## Calculated mean nearest-neighbour distance and formation energy of crystals of space group R-3m

Calculations with r2SCAN in VASP 6.6.1 give the mean nearest-neighbour distance and formation energy of the 8 crystals of space group R-3m listed below. The column of mean atomic masses is derived from the formulas rather than computed.

| crystal | mean nearest-neighbour distance (Å) | formation energy (eV/atom) | mean atomic mass (u) |
|---|---|---|---|
| ZrHfH4 | 2.0415 | -0.5845 | 46 |
| CaPd4O8 | 2.0657 | -0.8755 | 46 |
| HfVN2 | 2.1559 | -1.5712 | 64 |
| CoRuSi4 | 2.3040 | -0.3375 | 45 |
| CuIr | 2.6212 | 0.0864 | 128 |
| Sb3As | 2.7337 | 0.0142 | 110 |
| CdPbSe2 | 2.9208 | -0.6565 | 119 |
| Cs4Au7Sn2 | 2.9769 | -0.4288 | 165 |

Of all entries, Cs4Au7Sn2 shows the largest mean nearest-neighbour distance and ZrHfH4 the smallest mean nearest-neighbour distance. The mean nearest-neighbour distance and the mean atomic mass tend to rise together: a larger mean nearest-neighbour distance usually comes with a higher mean atomic mass. The tendency does not hold for CoRuSi4 and ZrHfH4. The mean nearest-neighbour distance of CoRuSi4 is larger (2.3040 Å against 2.0415 Å), but its mean atomic mass is lower (45 u against 46 u).